Density and volume per atom for a set of crystals that contain oxygen

We calculated the density and volume per atom of 9 crystals that contain oxygen with PET-OMAD-S. The calculations used UPET. The table gives the results. Unlike the other columns, the mean atomic mass needs no calculation. The formula gives it.

| crystal | structure | mean atomic mass (u) | density (g/cm³) | volume per atom (Å³) |
|---|---|---|---|---|
| RbAgO | I4/mmm | 69.8 | 4.85 | 23.896 |
| Ga2O3 | R3m | 37.5 | 6.05 | 10.286 |
| Y3AlO6 | Cm | 39.0 | 4.67 | 13.870 |
| CdO | R3m | 64.2 | 6.58 | 16.192 |
| Li8S3O | Pm-3m | 14.0 | 1.77 | 13.120 |
| WMo2O9 | P-3m1 | 43.3 | 5.26 | 13.682 |
| K3IO | Pm-3m | 52.0 | 2.97 | 29.135 |
| CO2 | Fd-3m | 14.7 | 2.35 | 10.362 |
| Sr2MgWO6 | I4/m | 47.9 | 6.48 | 12.276 |

The largest volume per atom in the table belongs to K3IO (29.135 Å³). The smallest volume per atom belongs to Ga2O3 (10.286 Å³). Crystals with a higher mean atomic mass tend to have a larger volume per atom. Ga2O3 and Li8S3O go against this trend. The mean atomic mass of Ga2O3 is higher (37.5 u against 14.0 u). Yet its volume per atom is smaller: 10.286 Å³ against 13.120 Å³. Sr2MgWO6 and Y3AlO6 form another counterexample. The mean atomic mass of Sr2MgWO6 is higher (47.9 u against 39.0 u), while its volume per atom is smaller (12.276 Å³ against 13.870 Å³).